## Crystals that contain palladium: volume per atom, Young's modulus and bulk modulus

For this exercise, 12 crystals that contain palladium were calculated with PET-OMat-S in UPET, and the table gives their volume per atom, Young's modulus and bulk modulus.

<table>
<tr><th>crystal</th><th>structure</th><th>volume per atom (Å³)</th><th>Young's modulus (GPa)</th><th>bulk modulus (GPa)</th></tr>
<tr><td>LaPd2Si3</td><td>P6/mmm</td><td>17.53</td><td>97</td><td>108</td></tr>
<tr><td>PdPtGe2</td><td>P2_1/m</td><td>16.76</td><td>126</td><td>132</td></tr>
<tr><td>Pd5Pt3Si4Ge4</td><td>Pm</td><td>15.97</td><td>137</td><td>139</td></tr>
<tr><td>CuPd5Sn2</td><td>Pmm2</td><td>16.10</td><td>61</td><td>144</td></tr>
<tr><td>AgAu2Pd2Pt</td><td>Amm2</td><td>16.57</td><td>113</td><td>151</td></tr>
<tr><td>Zr4Pd3PtSi2Ge2</td><td>Pm</td><td>16.98</td><td>199</td><td>155</td></tr>
<tr><td>Ni5Pd2PtSi8</td><td>Pm</td><td>13.30</td><td>156</td><td>159</td></tr>
<tr><td>Zr4Pd3PtSi3Ge</td><td>Pm</td><td>16.79</td><td>208</td><td>159</td></tr>
<tr><td>MnFeNi3Pd3</td><td>P-4m2</td><td>13.11</td><td>183</td><td>161</td></tr>
<tr><td>Ni2Pd2Ir4Si5Ge3</td><td>Pm</td><td>14.65</td><td>180</td><td>166</td></tr>
<tr><td>MnFeNi5Pd</td><td>Amm2</td><td>11.82</td><td>219</td><td>172</td></tr>
<tr><td>NiPd2IrGe2</td><td>P-6m2</td><td>14.49</td><td>109</td><td>174</td></tr>
</table>

Here the volume per atom and the bulk modulus tend to move in opposite directions. Not every pair follows this. Although Zr4Pd3PtSi3Ge has a larger volume per atom than Pd5Pt3Si4Ge4 (16.79 Å³ against 15.97 Å³), its bulk modulus is higher (159 GPa against 139 GPa). Another exception is found when we compare Zr4Pd3PtSi2Ge2 with PdPtGe2. The volume per atom of Zr4Pd3PtSi2Ge2 is larger, 16.98 Å³ against 16.76 Å³, but its bulk modulus is higher: 155 GPa for Zr4Pd3PtSi2Ge2 and 132 GPa for PdPtGe2. Compare PdPtGe2 with Zr4Pd3PtSi3Ge. Their volumes per atom are almost equal, 16.76 Å³ and 16.79 Å³, while their bulk moduli differ clearly: 132 GPa against 159 GPa.